Using CP2K with PBE+D3(BJ), the maximum shift of a host atom, outward shift of the neighbours and maximum gap near the Fermi level of 13 point defects in crystals that contain selenium were calculated, and they are listed in the following table.

```
crystal,crystal structure,defect,max. shift of a host atom (Å),mean outward shift of neighbours (Å),max. gap near the Fermi level (eV)
Zn3Se2S,P6_3mc,"Zn vacancy (next to 3 S and 1 Se), cell of 35 atoms",0.251,-0.068,1.37
Sn2Se3S,P3m1,"S vacancy, cell of 23 atoms",0.649,0.049,0.28
Sb4Se3S3,Pm,"Se vacancy (site 2 of 6), cell of 39 atoms",0.321,-0.112,0.67
Sb2SeSI2,P2_1/m,"Se vacancy, cell of 23 atoms",0.553,-0.202,1.21
ZnCdSe2,R3m,"Cd-on-Zn antisite, +2% biaxial strain in the (0001) plane, cell of 28 atoms",0.157,0.154,0.69
SnSeS,C2,"Sn vacancy (next to 2 S and 4 Se), cell of 23 atoms",1.402,-0.060,0.34
Sb4Te3Se3,P2/m,"Te vacancy (3-fold site), cell of 29 atoms",0.397,-0.150,0.26
Sn4Se3S5,Cm,"S-on-Se antisite (site 2 of 2), cell of 24 atoms",0.026,-0.011,0.54
As4Se3S3,–,"Se vacancy (site 3 of 3), sheet, cell of 29 atoms",0.412,-0.102,0.99
Sb2Te2Se,R3m,"Sb-on-Te antisite (3-fold site), cell of 35 atoms",0.134,-0.119,0.26
Al4Se3S,P3m1,"Se vacancy (site 1 of 3), cell of 31 atoms",0.235,-0.225,0.74
Sn3SeS5,P3m1,"Sn vacancy (site 1 of 3), cell of 35 atoms",1.173,-0.288,0.49
Sb8Se5S7,Pm,"Se vacancy (site 3 of 5), cell of 39 atoms",0.533,-0.201,0.80
```

The Cd-on-Zn antisite in ZnCdSe2 has the largest outward shift of the neighbours in the table, 0.154 Å, and the Sn vacancy in Sn3SeS5 has the smallest, -0.288 Å. Comparing the outward shift of the neighbours with the maximum shift of a host atom across the table reveals no clear pattern.